GPAW calculations at the r2SCAN level gave the density, formation energy and volume per atom of the 14 crystals of three elements listed here.

| crystal | structure | density (g/cm³) | formation energy (eV/atom) | volume per atom (Å³) |
|---|---|---|---|---|
| TiMoSi | half-Heusler | 5.40 | 0.321 | 17.624 |
| WSiSn | Cm | 11.07 | 0.227 | 16.536 |
| Si22SnC | Amm2 | 2.63 | 0.081 | 19.679 |
| TaCo6Mo | P-6m2 | 11.41 | 0.036 | 11.473 |
| GaIn2Sb3 | I-4m2 | 5.61 | -0.227 | 32.772 |
| In8As5P3 | Pm | 5.27 | -0.387 | 27.302 |
| SrFe2As2 | I4/mmm | 6.39 | -0.398 | 18.136 |
| TaW2N3 | P-6m2 | 15.75 | -0.523 | 10.382 |
| ZnCdTe2 | Pmn2_1 | 5.71 | -0.551 | 31.501 |
| Al3AsP2 | Pmn2_1 | 2.83 | -0.710 | 21.335 |
| Cd4SeS3 | Pm | 4.96 | -0.801 | 26.138 |
| K5CuSe3 | P-62m | 2.59 | -1.014 | 35.360 |
| ZrNb5N6 | R32 | 8.18 | -1.412 | 10.819 |
| LuCuS2 | P3m1 | 6.47 | -1.584 | 19.412 |

The volume per atom ranges from 10.382 Å³ for TaW2N3 to 35.360 Å³ for K5CuSe3. As a rule, a higher density goes with a smaller volume per atom in this table. One exception: GaIn2Sb3 has a higher density than Si22SnC (5.61 g/cm³ against 2.63 g/cm³), while its volume per atom is larger (32.772 Å³ against 19.679 Å³). GaIn2Sb3 takes up more volume per atom than Si22SnC but is still denser. The cause is the heavier atoms of GaIn2Sb3, with a mean mass of 110.77 u compared with 31.19 u. Likewise, ZnCdTe2 has a higher density than Al3AsP2 (5.71 g/cm³ against 2.83 g/cm³), while its volume per atom is larger: 31.501 Å³ against 21.335 Å³. Despite a larger volume per atom, ZnCdTe2 has the higher density. Its atoms weigh 108.25 u on average against 36.30 u for Al3AsP2, and since density is mean atomic mass over volume per atom, the heavier atoms explain the result. Si22SnC (2.63 g/cm³) and K5CuSe3 (2.59 g/cm³) nearly match in density. In volume per atom they differ clearly, 19.679 Å³ against 35.360 Å³.